### Results for crystals of space group P3m1 that contain sulfur, band gaps

With LDA in CP2K 2026.2, the band gaps were calculated for 8 crystals of space group P3m1 that contain sulfur. The results are listed in the table. Relaxation of the structures was done beforehand, with PBEsol. The mean atomic mass is not a result of the calculations. It follows from the formula. It is known that LDA usually gives band gaps smaller than those measured.

```
crystal     mean atomic mass (u)  band gap (eV)
Zn2CdS3                    56.56           1.25
Cd5PbS6                    80.13           0.95
Cd6SeS5                    76.14           0.50
Zn5PbS6                    60.54           0.36
Zn2TeS                     72.60           0.15
Hg6SeS5                   120.23           0.00
Cd6Te2SeS3                 92.07           0.00
Hg5PbS6                   116.88           0.00
```

Crystals with a higher mean atomic mass mostly have a smaller band gap. This is a tendency, not a strict rule. Cd5PbS6 is an exception. Its mean atomic mass is higher than that of Zn5PbS6 (80.13 u against 60.54 u). Yet its band gap, 0.95 eV, is larger than that of Zn5PbS6, 0.36 eV.